With LDA in GPAW, we calculate the minimum direct gaps of 12 crystals that contain zinc and list them below. The calculations start from crystal structures that PBEsol has already relaxed. The formula fixes the mean atomic mass, so no calculation enters it.

```
crystal            minimum direct gap (eV)  mean atomic mass (u)
TiZnO3 (C2/m)                         3.54                  32.2
Mg3ZnO4 (Pm-3m)                       3.36                  25.3
ZnWO4 (P2/c)                          2.80                  52.2
Zn3BeS4 (P3m1)                        2.47                  41.7
Mg3ZnSe2S2 (P3m1)                     1.81                  45.0
MgZn3Se2S2 (P3m1)                     1.37                  55.3
MgZn3O4 (P3m1)                        1.15                  35.6
Zn5Te4Se (I-4)                        1.06                  91.6
ZnBeCdTe3 (P3m1)                      1.05                  94.9
ZnBeCd2Se4 (Pmm2)                     0.96                  76.9
ZnCo2S4 (spinel)                      0.59                  44.5
Zn3HgSe4 (Pm)                         0.32                  89.1
```

Where the mean atomic mass is higher, the minimum direct gap tends to be smaller. ZnWO4 and MgZn3O4 break the tendency. The mean atomic mass is higher for ZnWO4 (52.2 u, against 35.6 u), while the minimum direct gap is larger for ZnWO4 (2.80 eV, against 1.15 eV).

The 4 crystals that contain oxygen have a mean minimum direct gap of 2.71 eV, while the others average 1.20 eV. The minimum direct gap ranges from 0.32 eV for Zn3HgSe4 to 3.54 eV for TiZnO3.